**Effective hole mass, mean nearest-neighbour distance and band gap of crystals that contain sulfur, a worked exercise**

The effective hole mass, mean nearest-neighbour distance and band gap of 8 crystals that contain sulfur appear in the table that follows. They come from calculations with PBEsol, carried out in VASP 6.6.1. Unlike the other columns, the mean atomic mass needs no calculation beyond the formula itself. Band gaps obtained with PBEsol tend to be smaller than the measured gaps. These calculations say nothing about whether each crystal can be made, and a number of them exist only on paper.

| crystal | mean atomic mass (u) | hole mass (mₑ) | mean nearest-neighbour distance (Å) | band gap (eV) |
|---|---|---|---|---|
| Yb2SO (P4/mmm) | 99 | 0.472 | 2.5955 | 1.899 |
| Mg3Cd5Hg2Se8S2 (Pm) | 87 | 0.174 | 2.5682 | 0.360 |
| Cd5Hg2S7 (R3m) | 85 | 0.160 | 2.5299 | 0.349 |
| Zr3HfS8 (I-42m) | 59 | 0.404 | 2.5020 | 0.823 |
| Zn3TeS2 (R3) | 65 | 0.322 | 2.3724 | 0.991 |
| MgZn2CdS4 (I-42m) | 49 | 0.427 | 2.3710 | 2.003 |
| Cd2SeSO6 (Pm) | 43 | 1.253 | 1.7603 | 2.413 |
| MnSO4 (Cmcm) | 25 | 1.228 | 1.5817 | 1.219 |

The largest band gap in the table belongs to Cd2SeSO6, at 2.413 eV, and the smallest to Cd5Hg2S7, at 0.349 eV. Crystals with a larger band gap tend, on the whole, to have a larger effective hole mass as well. This does not hold for every pair. Although the band gap of MgZn2CdS4 (2.003 eV) is larger than that of MnSO4 (1.219 eV), the effective hole mass of MgZn2CdS4 is smaller: 0.427 mₑ against 1.228 mₑ. Splitting the table, the mean band gap is 1.844 eV for the 3 crystals that contain oxygen and 0.905 eV for the remaining ones.